# A comparison of electron affinity, minimum direct gap and ionisation energy among films that contain aluminium

The table below lists the electron affinity, minimum direct gap and ionisation energy of 14 films that contain aluminium, all calculated with PBE+D3(BJ) in CP2K 2026.2. The crystal structures were not relaxed with the method used for the properties but, in a preceding step, with PBEsol.

```
crystal             crystal structure    film  electron affinity (eV)  minimum direct gap (eV)  ionisation energy (eV)
Al2GaSb2As(100)                  Imm2   8.5 Å                     4.1                     1.05                    4.94
Al2Ga2InSb5(11-20)                R3m   8.8 Å                     4.0                     1.13                    4.65
AlN(10-10)                   wurtzite   8.1 Å                     3.1                     2.64                    5.71
AlGaO3(11-20)                     R3c   4.9 Å                     4.8                     2.05                    6.90
Al3P2N(11-20)                    P3m1   7.2 Å                     4.1                     1.69                    5.69
Al4SbAsP2(11-20)                  R3m  10.0 Å                     4.6                     0.78                    5.00
Al2GaInN4(010)                     Cm   6.4 Å                     4.0                     1.67                    5.64
AlInP2(010)                        Cm   8.0 Å                     3.7                     1.90                    5.58
AlBiO3(11-20)                     R-3   7.6 Å                     3.5                     2.55                    5.99
AlInTe3(0001)                     R-3  19.5 Å                     5.1                     0.39                    5.27
GaAlN2(11-20)                    P3m1   7.9 Å                     3.5                     2.22                    5.74
AlGa3In2N6(10-10)                P31m   9.9 Å                     4.2                     1.25                    5.41
Al4InP5(11-20)                    R3m   5.9 Å                     5.2                     0.49                    5.67
AlGa2As3(010)                    Imm2  12.1 Å                     4.2                     1.32                    5.05
```

Among all entries, the largest minimum direct gap is found for AlN(10-10) and the smallest minimum direct gap for AlInTe3(0001), with values of 2.64 eV and 0.39 eV respectively. On the whole, the electron affinity runs against the minimum direct gap, with crystals of larger minimum direct gap mostly showing a smaller electron affinity. The trend does not hold for every pair. For AlGaO3(11-20) the minimum direct gap is 2.05 eV, larger than the 1.13 eV of Al2Ga2InSb5(11-20), but the electron affinity of AlGaO3(11-20) is 4.8 eV, which is larger than the 4.0 eV found for Al2Ga2InSb5(11-20). For the 3 crystals that contain antimony, the minimum direct gap averages 0.99 eV. The remaining entries average 1.65 eV.